Computed work function and surface energy for films with (001) faces that contain carbon

Below are the work function and surface energy for 9 films with (001) faces that contain carbon. I computed every value with r2SCAN in the unnamed code.

| crystal | crystal structure | film | work function (eV) | surface energy (J/m²) |
|---|---|---|---|---|
| TiC(001) | rock salt | 17.2 Å | 4.6 | 1.78 |
| ScC(001) | rock salt | 13.9 Å | 4.4 | 1.45 |
| WMoC(001) | P2_12_12 | 6.0 Å | 4.4 | 3.37 |
| Ta2NbC3(001) | Immm | 18.9 Å | 4.1 | 3.54 |
| Ta2C(001) | Fd-3m | 4.4 Å | 4.0 | 2.44 |
| Si2C(001) | Fd-3m | 6.1 Å | 3.8 | 0.64 |
| Ta2VC3(001) | Immm | 9.2 Å | 3.7 | 3.62 |
| NbC(001) | rock salt | 6.7 Å | 3.5 | 1.55 |
| Hf3CN2(001) | Immm | 9.6 Å | 2.8 | 2.75 |

There is no clear trend linking the work function to the surface energy across these rows.